**Electron affinity, minimum direct gap and ionisation energy in a set of single layers**

The table below lists electron affinity, minimum direct gap and ionisation energy for 7 single layers, calculated with HSE06@PBE in GPAW. The structures used here come from earlier relaxations with r2SCAN.

| crystal | electron affinity (eV) | minimum direct gap (eV) | ionisation energy (eV) |
|---|---|---|---|
| InSe | 4.2 | 2.265 | 6.4 |
| Sb2Se3 | 4.1 | 1.452 | 5.4 |
| InBr3 | 4.0 | 4.159 | 8.2 |
| PdSe2 | 3.9 | 2.303 | 6.0 |
| W2SeS3 | 3.5 | 2.228 | 5.7 |
| Sb | 3.4 | 2.212 | 5.1 |
| GaN | 2.7 | 3.826 | 6.2 |

Crystals with a higher ionisation energy tend to have a larger minimum direct gap as well, though not in every case. InSe and PdSe2 go against this tendency. InSe has the higher ionisation energy (6.4 eV against 6.0 eV), yet its minimum direct gap is smaller (2.265 eV against 2.303 eV).